# Longitudinal speed of sound, formation energy and Debye temperature of crystals of space group Imm2

Here we compare 11 crystals of space group Imm2. For each, the table gives the longitudinal speed of sound, formation energy and Debye temperature. These were calculated with MACE-MPA-0, using MACE 0.3.16. A caution applies here. The calculations say nothing about whether each crystal can be made. Some are known only on paper.

\begin{tabular}{lrrr}
\hline
crystal & longitudinal speed of sound (km/s) & formation energy (eV/atom) & elastic Debye temperature (K) \\
\hline
Zn2CdTeS2 & 3.95 & -0.6142 & 222.3 \\
Hf2Ti2AlN5 & 7.10 & -1.5969 & 602.4 \\
Hf2AlC & 4.61 & -0.2217 & 343.9 \\
GaIn2As2P & 4.35 & -0.2742 & 256.5 \\
CoCu3Ag & 4.54 & 0.2048 & 316.3 \\
MgZn4S5 & 5.41 & -0.9314 & 337.1 \\
Ga3As2P & 5.14 & -0.3839 & 337.9 \\
ZrHfNbN3 & 6.47 & -1.5244 & 472.5 \\
ZnAl2Ga2CdO8 & 6.83 & -2.2538 & 531.9 \\
Co3Tc & 6.23 & 0.0947 & 485.6 \\
Mg2Zn2CdO5 & 5.82 & -1.9422 & 394.6 \\
\hline
\end{tabular}

The Debye temperature is highest for Hf2Ti2AlN5 (602.4 K). It is lowest for Zn2CdTeS2 (222.3 K). Crystals with a higher Debye temperature mostly have a higher longitudinal speed of sound as well. This is a tendency, not a strict rule.

An exception appears with Hf2AlC and MgZn4S5. Of the two, Hf2AlC has the higher Debye temperature: 343.9 K versus 337.1 K. Its longitudinal speed of sound, however, is lower: 4.61 km/s versus 5.41 km/s. The mean Debye temperature is 492.7 K for the 3 crystals that contain aluminium. It is 352.9 K for the others.